For 14 crystals of space group Ama2, we report the volume per atom, formation energy and density as obtained from calculations with r2SCAN, run in VASP 6.6.1. No calculation is needed for the mean atomic mass, which is obtained from the composition given by the formula.

```
crystal     volume per atom (Å³)  mean atomic mass (u)  formation energy (eV/atom)  density (g/cm³)
TaW2Mo                      16.7                161.15                        0.11             16.0
Ag2GePbO4                   15.1                 69.95                       -1.06              7.7
Ag2GePbTe4                  31.7                125.75                       -0.17              6.6
ZnBePb2As4                  25.0                 98.56                       -0.10              6.6
Ag2GePbSe4                  25.7                101.43                       -0.35              6.5
Zn2SnPbAs4                  26.0                 94.54                       -0.18              6.0
Ag2GePbS4                   22.8                 77.98                       -0.41              5.7
In2CdTe4                    36.5                121.78                       -0.49              5.5
BeCu2SnSe4                  21.7                 71.34                       -0.41              5.5
AlCuTe2                     27.5                 86.43                       -0.39              5.2
MgZnSn2As4                  26.5                 78.35                       -0.30              4.9
GaCuSiSe4                   23.4                 68.18                       -0.50              4.8
Ga2HgS4                     23.0                 66.90                       -0.62              4.8
Cu2ZnSnS4                   20.0                 54.93                       -0.49              4.6
```

As a rule, though not without exceptions, the crystals whose density is higher are also those whose mean atomic mass is higher. Set against In2CdTe4, Ag2GePbO4 breaks the pattern: with 7.7 g/cm³ its density is higher than the 5.5 g/cm³ of In2CdTe4, but with 69.95 u its mean atomic mass is lower than the 121.78 u of In2CdTe4. Density is the mean atomic mass divided by the volume per atom, so In2CdTe4 can be less dense than Ag2GePbO4 while having heavier atoms, provided those atoms take up enough room. This is the case here, with a volume per atom of 36.5 Å³ for In2CdTe4 against 15.1 Å³ for Ag2GePbO4. The density ranges from 4.6 g/cm³ for Cu2ZnSnS4 up to 16.0 g/cm³ for TaW2Mo. In the series Ag2GePbO4 7.7 g/cm³, Ag2GePbS4 5.7 g/cm³, Ag2GePbSe4 6.5 g/cm³, Ag2GePbTe4 6.6 g/cm³, where only one element changes as it moves down its group, the density does not change in one direction throughout.